Density of states near the Fermi level and Fermi velocity of crystals of space group R-3m

Below you'll find density of states near the Fermi level and Fermi velocity for 7 crystals of space group R-3m. These are calculated values. I used Elk 10.4.9 with LDA. Before these runs, the structures were relaxed with a different method, PBEsol. The mean atomic mass is not a result of the runs. It comes from the formula.

| crystal | mean atomic mass (u) | DOS within 0.2 eV of the Fermi level (states/eV per atom) | mean Fermi velocity (×10⁵ m/s) |
|---|---|---|---|
| PtRh | 149.00 | 1.68 | 4.37 |
| PtRu | 148.07 | 1.39 | 4.43 |
| RhRu | 101.99 | 0.99 | 6.39 |
| LaNi2Si | 71.10 | 0.70 | 4.26 |
| LaPd2Si | 94.96 | 0.53 | 5.63 |
| GaSb | 95.74 | 0.51 | 12.60 |
| Zn2SeS | 60.45 | 0.28 | 4.01 |

If you sort by density of states near the Fermi level, the mean atomic mass mostly rises along with it. A higher density of states near the Fermi level tends to mean a higher mean atomic mass. Compare LaNi2Si with GaSb. LaNi2Si has a higher density of states near the Fermi level (0.70 states/eV per atom against 0.51 states/eV per atom). Its mean atomic mass, though, is lower: 71.10 u against 95.74 u. PtRh has the highest density of states near the Fermi level, at 1.68 states/eV per atom. Zn2SeS has the lowest, at 0.28 states/eV per atom.